For 16 crystals that contain aluminium, minimum direct gaps were calculated with FLEUR MaX-R8.1 at the PBE level, and the results are collected below. These results rest on structures relaxed earlier with PBEsol. The column of mean atomic masses follows from each formula and needs no calculation.

<table>
<tr><th>crystal</th><th>structure</th><th>minimum direct gap (eV)</th><th>mean atomic mass (u)</th></tr>
<tr><td>BaAl2Te4</td><td>I422</td><td>1.69</td><td>100.24</td></tr>
<tr><td>AlGaInSb3</td><td>Cm</td><td>0.32</td><td>96.13</td></tr>
<tr><td>Al2In2Sb3P</td><td>Pmm2</td><td>0.41</td><td>84.98</td></tr>
<tr><td>AlGaInAs3</td><td>Imm2</td><td>0.52</td><td>72.72</td></tr>
<tr><td>Al3SbAs2</td><td>I-4m2</td><td>1.18</td><td>58.76</td></tr>
<tr><td>ScAlBi2O6</td><td>R3</td><td>1.85</td><td>58.59</td></tr>
<tr><td>Al2InAsP2</td><td>I-4m2</td><td>1.77</td><td>50.94</td></tr>
<tr><td>LuAlO3</td><td>R3m</td><td>3.85</td><td>49.99</td></tr>
<tr><td>AlGaIn2N4</td><td>P3m1</td><td>0.53</td><td>47.80</td></tr>
<tr><td>ScAl2BiO6</td><td>I-42m</td><td>2.75</td><td>40.39</td></tr>
<tr><td>YAl2InN4</td><td>Pmmm</td><td>1.22</td><td>39.21</td></tr>
<tr><td>Al3BiO6</td><td>R3</td><td>2.83</td><td>38.59</td></tr>
<tr><td>LuScAl2O6</td><td>P-3m1</td><td>4.24</td><td>36.99</td></tr>
<tr><td>AlGaO3</td><td>R3c</td><td>4.05</td><td>28.94</td></tr>
<tr><td>ScZn2Al3O8</td><td>R-3m</td><td>3.69</td><td>27.48</td></tr>
<tr><td>ScAlN2</td><td>C2/m</td><td>1.71</td><td>24.99</td></tr>
</table>

- As a rule, a higher mean atomic mass goes along with a smaller minimum direct gap in this table.
- The trend does not hold for LuAlO3 and ScAlN2. Although LuAlO3 has the higher mean atomic mass (49.99 u against 24.99 u), its minimum direct gap is larger: 3.85 eV against 1.71 eV.
- With almost equal mean atomic masses, 50.94 u for Al2InAsP2 and 49.99 u for LuAlO3, the two still differ in minimum direct gap: 1.77 eV against 3.85 eV.